Calculated values of defect formation energy and maximum gap near the Fermi level for point defects in crystals that contain zinc

Calculated defect formation energy and maximum gap near the Fermi level of 6 point defects in crystals that contain zinc are collected in the table. All values were obtained with PBE in GPAW 26.7.0.

```
crystal	crystal structure	defect	defect formation energy (eV)	max. gap near the Fermi level (eV)
ZnGa4HgS8	C2	S vacancy (site 1 of 4), cell of 27 atoms	2.481	1.787
Zn6SeS5	P3m1	S vacancy (site 3 of 5), cell of 35 atoms	3.535	1.715
MgZnGeO4	I2_12_12_1	Ge-on-Zn antisite, cell of 28 atoms	1.825	1.435
MgZn3O4	P-43m	Mg-on-Zn antisite, cell of 32 atoms	-2.373	1.413
MgZnCd2Se4	I-4	Mg-on-Zn antisite, cell of 32 atoms	-1.107	1.217
ZnCd5Se5S	Pm	Zn-on-Cd antisite (site 5 of 5), cell of 24 atoms	-0.134	0.535
```

Crystals with a larger maximum gap near the Fermi level tend to have a higher defect formation energy as well. The Mg-on-Zn antisite in MgZn3O4 departs from this trend. Its maximum gap near the Fermi level is larger than that of the Zn-on-Cd antisite in ZnCd5Se5S (1.413 eV against 0.535 eV), yet its defect formation energy is lower (-2.373 eV against -0.134 eV). Of the crystals in the table, the S vacancy in ZnGa4HgS8 has the largest maximum gap near the Fermi level (1.787 eV) and the Zn-on-Cd antisite in ZnCd5Se5S the smallest maximum gap near the Fermi level (0.535 eV). The defects carry no charge, and their energies assume exchange of atoms with the pure elements.